### Values of band gap and effective electron mass in crystals that contain oxygen

We computed the band gap and effective electron mass of 10 crystals that contain oxygen at the PBE level in SIESTA 5.4.2, and the table gathers the values. The crystal structures had been relaxed with PBEsol before these calculations. The mean atomic mass is not produced by the calculations but is fixed by the formula.

| crystal | band gap (eV) | mean atomic mass (u) | electron mass (mₑ) |
|---|---|---|---|
| CsYO2 (P6_3/mmc) | 2.9 | 63 | 0.5 |
| Ge3N2O3 (Cmcm) | 1.7 | 37 | 0.2 |
| LiLa2TaO6 (P2_1/c) | 3.9 | 56 | 2.2 |
| Ca4SbPO (I4mm) | 1.1 | 47 | 0.2 |
| SiGeSn2O8 (C2) | 2.7 | 39 | 0.5 |
| HfSn2Pb3O9 (Cmmm) | 2.5 | 79 | 0.4 |
| HfTiGe2O6 (Fm-3m) | 1.7 | 47 | 0.3 |
| SiPb6O8 (P6_3mc) | 2.3 | 93 | 0.4 |
| ZrHfGe2O8 (Amm2) | 1.0 | 45 | 0.3 |
| LaYSi2O7 (C2) | 4.9 | 36 | 0.6 |

Of all the entries, LaYSi2O7 reaches the largest band gap (4.9 eV), while ZrHfGe2O8 has the smallest band gap (1.0 eV). Broadly, where the band gap is larger, the effective electron mass is larger too. One departure concerns Ge3N2O3 and ZrHfGe2O8. With 1.7 eV, Ge3N2O3 has a larger band gap than ZrHfGe2O8 with 1.0 eV, but its effective electron mass is smaller: 0.2 mₑ compared with 0.3 mₑ. The 3 crystals that contain silicon have a mean band gap of 3.3 eV, compared with 2.1 eV for the rest.

It is worth keeping in mind that PBE usually yields band gaps smaller than the measured ones.